Longitudinal speed of sound, electron mean free path at 300 K, phonon-limited resistivity at 300 K and electron–phonon coupling constant in a set of crystals of space group Pmn2_1

For 6 crystals of space group Pmn2_1, the longitudinal speed of sound, electron mean free path at 300 K, phonon-limited resistivity at 300 K and electron–phonon coupling constant given below were calculated with PBEsol using the unnamed code.

```
crystal   longitudinal speed of sound (km/s)  electron mean free path at 300 K (nm)  resistivity from phonons at 300 K (μΩ cm)  electron–phonon coupling λ
WMoC                                     6.6                                      4                                      20.02                       0.649
ZrTiN                                    7.4                                      5                                      27.90                       0.373
VWC                                      6.7                                      6                                      17.95                       0.381
PdPtSiGe                                 4.8                                      8                                      21.78                       0.376
AuSnSb                                   3.4                                      9                                      20.93                       0.428
NiPtSi2                                  5.6                                     10                                      15.50                       0.288
```

The longitudinal speed of sound and the electron mean free path at 300 K tend to move in opposite directions: a higher longitudinal speed of sound usually means a shorter electron mean free path at 300 K. ZrTiN and WMoC go against this tendency: ZrTiN has the higher longitudinal speed of sound (7.4 km/s against 6.6 km/s), yet its electron mean free path at 300 K, 5 nm, is longer than that of WMoC, 4 nm.